Calculated refractive index at 193 nm and band gap for crystals of three elements

For 12 crystals of three elements, the table reports the refractive index at 193 nm and band gap, computed at the PBEsol level in GPAW. Unlike the other columns, the mean atomic mass is obtained from the formula alone.

| crystal | refractive index at 193 nm | mean atomic mass (u) | band gap (eV) |
|---|---|---|---|
| CdSnP2 (P-4m2) | 1.180 | 73 | 0.0 |
| Mo3Si4Ge2 (C2) | 2.115 | 61 | 0.0 |
| VGaNi2 (Heusler) | 1.719 | 60 | 0.0 |
| TiSnCl6 (Fm-3m) | 1.008 | 47 | 1.5 |
| FeRuSi4 (Pmma) | 2.213 | 45 | 0.0 |
| VInO3 (R3c) | 1.929 | 43 | 0.0 |
| GeSnO4 (I-4) | 1.744 | 43 | 2.8 |
| AlAgO2 (R-3m) | 0.903 | 42 | 1.5 |
| CaNbO3 (R-3c) | 1.728 | 36 | 0.0 |
| Mg5ZnO6 (P-6m2) | 1.970 | 24 | 2.6 |
| MgSiO3 (Cmcm) | 2.086 | 20 | 4.9 |
| Ca4H7F (P-43m) | 1.864 | 16 | 0.9 |

Of the crystals listed, FeRuSi4 has the highest refractive index at 193 nm (2.213) and AlAgO2 the lowest (0.903). In this table, the mean atomic mass and the refractive index at 193 nm show no clear relation. The 3 crystals that contain silicon have a mean refractive index at 193 nm of 2.138, compared with 1.561 for the others.